Computed band gaps for a set of crystals that contain fluorine

The following table gives the band gaps of 17 crystals that contain fluorine, as calculated in GPAW with HSE06@PBE. The calculations were performed on crystal structures previously relaxed with PBE+D3(BJ). Unlike the other columns, the mean atomic mass comes from the formula alone, not from the calculations.

```
crystal            mean atomic mass (u)  band gap (eV)
H3OF (Pnma)                        7.60           9.04
PF5 (I4/m)                        20.99           8.56
SeF4 (P2_12_12_1)                 30.99           5.58
CaGeF4 (P4/nmm)                   31.45           5.43
AgSO3F (C2/m)                     34.49           4.62
LiLuH2F2 (R3m)                    36.99           5.39
ZnSnF6 (Pm)                       37.26           4.03
SnF4 (I4/mmm)                     38.94           5.36
ZrHfF8 (C222)                     42.17           8.46
K2AuF5 (Cmcm)                     46.27           2.75
AgAsNF (R3m)                      53.95           1.75
BiAsN2F2 (C2/c)                   58.32           3.13
CaBiS2F (P4/nmm)                  66.44           1.16
HfBr2F2 (Cmmm)                    75.26           3.95
LuAgNF (R3m)                      78.96           1.72
AuBiF4 (Cmmm)                     80.32           1.95
HgIF (P-4m2)                     115.50           1.42
```

At the upper end of the band gap values is H3OF, with 9.04 eV. At the lower end is CaBiS2F, with 1.16 eV. In most cases, a higher mean atomic mass goes together with a smaller band gap.

One exception: ZrHfF8 has a higher mean atomic mass than AgSO3F (42.17 u against 34.49 u), while the band gap of ZrHfF8 is larger (8.46 eV against 4.62 eV). HfBr2F2 and AgAsNF likewise go against the tendency. With a mean atomic mass of 75.26 u, HfBr2F2 is above AgAsNF at 53.95 u. Even so, the band gap of HfBr2F2 is larger: 3.95 eV against 1.75 eV.